Using PET-MAD-S 1.6 in UPET 0.3.1, we calculated the formation energy, maximum zone-centre phonon frequency without LO shift and minimum optical phonon frequency of 13 crystals of space group P3m1 that contain chlorine, and the results are listed below. Mean atomic mass needs no calculation of the crystal. It is fixed by the formula.

```
crystal     formation energy (eV/atom)  mean atomic mass (u)  max. phonon at Γ, no LO shift (cm⁻¹)  min. optical phonon at Γ (cm⁻¹)
Pb2SbCl                        -0.4859                142.90                                 140.0                             43.2
Na2AuBr2Cl                     -1.2475                 73.03                                 209.2                            -54.6
Au2ICl                          0.0391                139.07                                 237.1                            -74.2
Cu2ICl                         -0.3922                 72.36                                 237.3                             31.5
Cu2BrCl                        -0.4841                 60.61                                 253.7                             19.1
Cu4BrCl3                       -0.5177                 55.05                                 260.6                             26.5
Ca2PCl                         -1.8911                 36.65                                 273.1                             99.2
Na3BiSbCl9                     -1.4203                 51.34                                 311.0                            -54.7
CsTiTlCl6                      -1.8870                 66.43                                 321.7                             28.2
MgZnAsCl                       -0.7008                 50.01                                 325.1                            -69.5
Mg2PCl                         -1.2703                 28.76                                 352.0                             94.7
LiCuBrCl                       -1.1902                 46.46                                 370.6                             40.9
Li2ICl                         -1.7685                 44.06                                 389.6                             59.4
```

The table spans maximum zone-centre phonon frequency without LO shift values from 140.0 cm⁻¹ for Pb2SbCl up to 389.6 cm⁻¹ for Li2ICl. In most cases, the crystals with a higher mean atomic mass show a lower maximum zone-centre phonon frequency without LO shift.

Exceptions exist. Take MgZnAsCl: its mean atomic mass, 50.01 u, is higher than that of Ca2PCl, 36.65 u. Yet its maximum zone-centre phonon frequency without LO shift, 325.1 cm⁻¹, is higher than that of Ca2PCl, 273.1 cm⁻¹. The same happens with CsTiTlCl6 and Cu4BrCl3: CsTiTlCl6 has a higher mean atomic mass than Cu4BrCl3 (66.43 u vs. 55.05 u) but a higher maximum zone-centre phonon frequency without LO shift (321.7 cm⁻¹ vs. 260.6 cm⁻¹).

When a phonon frequency in this table is negative, read it as imaginary. That is a sign the structure does not hold in this form.